We start from 9 crystals that contain samarium. For each of them the table gives the degree of spin polarisation near the Fermi level and Fermi velocity, calculated at the PBEsol level with VASP 6.6.1.

```
crystal  structure  degree of spin polarisation (%)  mean Fermi velocity (×10⁵ m/s)
SmLuTe2       R-3m                               83                           1.083
CaSm        P4/mmm                               82                           0.801
LaSm     CsCl type                               82                           1.021
SmY         P4/mmm                               69                           1.040
RbSmS2        R-3m                              100                           0.577
SmH2      fluorite                               96                           0.439
CeSm        P4/mmm                               49                           1.156
RbSmTe2       R-3m                               97                           0.652
SmY      NiAs type                               65                           0.692
```

Compare the Fermi velocity with the degree of spin polarisation near the Fermi level: where the first is higher, the second is usually lower. Compare SmLuTe2 with SmY (NiAs type). Although SmLuTe2 has the higher Fermi velocity of the two (1.083 ×10⁵ m/s against 0.692 ×10⁵ m/s), its degree of spin polarisation near the Fermi level of 83 % is higher than the 65 % of SmY (NiAs type). The degree of spin polarisation near the Fermi level ranges from 49 % for CeSm to 100 % for RbSmS2.